# Maximum lasting d-shell moment, maximum instantaneous d-shell moment and Sommerfeld coefficient of crystals of two elements

Below are 17 crystals of two elements with their maximum lasting d-shell moment, maximum instantaneous d-shell moment and Sommerfeld coefficient, calculated with PBEsol+DMFT using w2dynamics. The structures come from an earlier relaxation with r2SCAN. DMFT describes the paramagnet at 600 K.

```
crystal   structure  max. lasting moment of a d shell (μB)  max. instantaneous moment of a d shell (μB)  Sommerfeld coefficient γ (mJ/(K²·mol of atoms))
NbAg      CsCl type                                   0.25                                        1.849                                              2.3
Al8Co        I4/mmm                                   0.18                                        1.393                                              1.6
Cr2C         I4/mcm                                   0.22                                        1.889                                              2.6
TaRu3    Cu3Au type                                   0.14                                        1.548                                              2.9
NbS       rock salt                                   0.24                                        1.773                                              2.6
VGe2         P6_222                                   0.30                                        1.909                                              2.7
MoP2           C2/m                                   0.06                                        1.712                                              0.6
HfCo      CsCl type                                   0.50                                        1.495                                              4.4
Cr3Si         Pm-3n                                   0.14                                        1.917                                              2.0
V2Al         I4/mmm                                   0.28                                        1.910                                              2.7
NiPt         P4/mmm                                   0.32                                        1.065                                              7.1
Ta5V           Cmmm                                   0.54                                        1.933                                              3.8
Ta4Nb          I4/m                                   0.13                                        1.728                                              3.5
TaPd           R-3m                                   0.02                                        0.780                                              2.3
Ni2Rh7        P-31m                                   0.24                                        1.312                                              6.0
Cr3Rh5         Amm2                                   1.85                                        2.783                                              7.3
NiPt3    Cu3Au type                                   0.48                                        1.075                                              6.5
```

Of all entries, Cr3Rh5 has the largest Sommerfeld coefficient (7.3 mJ/(K²·mol of atoms)) and MoP2 the smallest Sommerfeld coefficient (0.6 mJ/(K²·mol of atoms)). As a rule, a larger Sommerfeld coefficient comes with a larger maximum lasting d-shell moment here, with some exceptions. Ta4Nb and NbAg run the other way. The Sommerfeld coefficient of Ta4Nb, at 3.5 mJ/(K²·mol of atoms), is larger than the 2.3 mJ/(K²·mol of atoms) of NbAg, yet the maximum lasting d-shell moment of Ta4Nb is smaller, at 0.13 μB against 0.25 μB. Averaged over the 3 crystals that contain nickel, the Sommerfeld coefficient is 6.5 mJ/(K²·mol of atoms). For the others it is 3.0 mJ/(K²·mol of atoms).